**Calculated band gap and lattice parameter a of crystals with the spinel structure**

Below are calculated values for 8 crystals with the spinel structure. The table gives the band gap and lattice parameter a, computed with LDA in VASP 6.6.1. The mean atomic mass column is not computed. It is fixed by the chemical formula.

```
crystal  band gap (eV)    a (Å)  mean atomic mass (u)
Co2NiS4            0.0   9.1306                  43.5
Cd2PbO4            0.0   9.2650                  70.9
Tm2CdS4            0.0  10.9235                  82.6
CdCu2O4            0.0   8.4872                  43.4
CaCo2S4            0.7   9.8932                  40.9
ZnIn2S4            1.3  10.4946                  60.5
ZnGa2O4            2.7   8.2668                  38.4
ZnAl2O4            4.2   8.0253                  26.2
```

As a tendency, the mean atomic mass is lower in crystals whose band gap is larger. ZnIn2S4 and CdCu2O4 go against this. ZnIn2S4 has a larger band gap (1.3 eV against 0.0 eV), yet its mean atomic mass is higher (60.5 u against 43.4 u). Of the crystals in the table, 3 contain zinc. They average 2.7 eV in band gap. The remaining crystals average 0.1 eV.

With LDA, calculated band gaps usually come out smaller than measured ones.